Crystals of space group Cm that contain nitrogen: effective electron mass and formation energy

Calculations with PBEsol in CP2K 2026.2 provide the effective electron mass and formation energy of the 14 crystals of space group Cm that contain nitrogen gathered in the table below.

```json
[
  {"crystal": "Ta3SbN4O4", "electron mass (mₑ)": 1.37, "formation energy (eV/atom)": -1.5976},
  {"crystal": "ZrSiN2O", "electron mass (mₑ)": 1.19, "formation energy (eV/atom)": -1.8050},
  {"crystal": "Ta3VN4O4", "electron mass (mₑ)": 1.16, "formation energy (eV/atom)": -1.9543},
  {"crystal": "Ta3BiN4O4", "electron mass (mₑ)": 1.05, "formation energy (eV/atom)": -1.4315},
  {"crystal": "AlGa3B2N6", "electron mass (mₑ)": 0.38, "formation energy (eV/atom)": -0.7356},
  {"crystal": "Sc3AlIn2N6", "electron mass (mₑ)": 0.31, "formation energy (eV/atom)": -1.1337},
  {"crystal": "Sc3AlGaInN6", "electron mass (mₑ)": 0.30, "formation energy (eV/atom)": -1.2223},
  {"crystal": "Sc2Al2GaInN6", "electron mass (mₑ)": 0.30, "formation energy (eV/atom)": -1.1504},
  {"crystal": "ScAl2GaN4", "electron mass (mₑ)": 0.28, "formation energy (eV/atom)": -1.2669},
  {"crystal": "Al4GaIn2BN8", "electron mass (mₑ)": 0.25, "formation energy (eV/atom)": -0.7925},
  {"crystal": "Sc4GaInN6", "electron mass (mₑ)": 0.25, "formation energy (eV/atom)": -1.3605},
  {"crystal": "Al4GaInN6", "electron mass (mₑ)": 0.24, "formation energy (eV/atom)": -1.0594},
  {"crystal": "ScAl3GaInN6", "electron mass (mₑ)": 0.24, "formation energy (eV/atom)": -1.1160},
  {"crystal": "AlIn2BN4", "electron mass (mₑ)": 0.16, "formation energy (eV/atom)": -0.3095}
]
```

The formation energies range from -1.9543 eV/atom for Ta3VN4O4 up to -0.3095 eV/atom for AlIn2BN4. A tendency can be seen between the two properties, in that a larger effective electron mass usually comes with a lower formation energy. Compare AlGa3B2N6 and Sc4GaInN6. Although the effective electron mass of AlGa3B2N6 is larger (0.38 mₑ against 0.25 mₑ), its formation energy (-0.7356 eV/atom) is higher than the -1.3605 eV/atom of Sc4GaInN6. Among the 3 crystals that contain boron, the formation energy is -0.6125 eV/atom on average, while the remaining crystals give a mean of -1.3725 eV/atom.